### Calculated volume per atom and density of crystals that contain tantalum

The following table contains the volume per atom and density of 11 crystals that contain tantalum. None of the values are measured. They were obtained from calculations with PET-MAD-S 1.6 in UPET. While the other quantities were calculated, the mean atomic mass is obtained simply from the formula.

| crystal | volume per atom (Å³) | mean atomic mass (u) | density (g/cm³) |
|---|---|---|---|
| TaNb6N7 (P-6m2) | 10.9 | 59.75 | 9.1 |
| ZrTa3C4 (Pm-3m) | 11.6 | 85.26 | 12.3 |
| TaAsP (Cm) | 17.0 | 95.62 | 9.4 |
| TaWMo3P5 (P3m1) | 14.7 | 80.75 | 9.1 |
| Zr2HfTa3N6 (Pmm2) | 11.4 | 82.32 | 12.0 |
| Ta2NbWS8 (P2/m) | 19.0 | 74.59 | 6.5 |
| Ti2TaSiC2 (P6_3mc) | 12.3 | 54.80 | 7.4 |
| TaWCN (Pmm2) | 10.7 | 97.70 | 15.2 |
| TaWN2 (Imm2) | 10.4 | 98.20 | 15.6 |
| Ti3TaSi8 (Cm) | 14.2 | 45.77 | 5.3 |
| TiTaMoSi6 (P2) | 13.7 | 54.81 | 6.6 |

The density and the volume per atom tend to move in opposite directions: most crystals with a higher density have a smaller volume per atom. Not every pair follows this rule. With 9.4 g/cm³ against 7.4 g/cm³, TaAsP has a higher density than Ti2TaSiC2, but its volume per atom is larger: 17.0 Å³ compared with 12.3 Å³.

The atoms of TaAsP are heavier on average than those of Ti2TaSiC2, at 95.62 u against 54.80 u. This is why TaAsP is denser even though each of its atoms occupies more volume. If the table is divided into the 4 crystals that contain nitrogen and the others, the mean volume per atom of the two groups is 10.8 Å³ and 14.6 Å³ respectively. In this set, Ta2NbWS8 stands at the top in volume per atom, with 19.0 Å³, and TaWN2 at the bottom, with 10.4 Å³.